### Calculated density and formation energy of crystals that contain aluminium

For each of 14 crystals that contain aluminium, density and formation energy are given. These were obtained with r2SCAN, run in the unnamed plane-wave code.

| crystal | density (g/cm³) | formation energy (eV/atom) |
|---|---|---|
| Y2ScAlO6 (C2/m) | 5.09 | -3.6949 |
| Al4AsP3 (R3m) | 2.71 | -0.7140 |
| Al4CuW (I4/mmm) | 5.59 | -0.1502 |
| AlP (WC type) | 2.89 | -0.1372 |
| AlIn2AsP2 (Cm) | 4.42 | -0.4817 |
| Li3Al2GaO6 (Cm) | 3.25 | -2.4592 |
| Al5Co2NiIr2 (P2/m) | 9.40 | -0.7530 |
| Al2AsP (P-3m1) | 3.90 | -0.3669 |
| Al6Sb3As2P (Cm) | 3.83 | -0.4156 |
| MgAlGaO4 (Cm) | 4.48 | -2.7966 |
| BaZrAl2O6 (R32) | 5.79 | -3.1535 |
| SrZrAl2O6 (R32) | 5.34 | -3.2918 |
| Al2O3 (Cmcm) | 4.14 | -3.0178 |
| AlCoCuRu (P4mm) | 8.49 | -0.0873 |

No clear relation between the density and the formation energy is seen in this table. Averaged over the 5 crystals that contain phosphorus, the density is 3.55 g/cm³. Over the remaining crystals it is 5.73 g/cm³. AlIn2AsP2 and MgAlGaO4 have nearly the same density (4.42 g/cm³ and 4.48 g/cm³), but their formation energy differs clearly: -0.4817 eV/atom against -2.7966 eV/atom.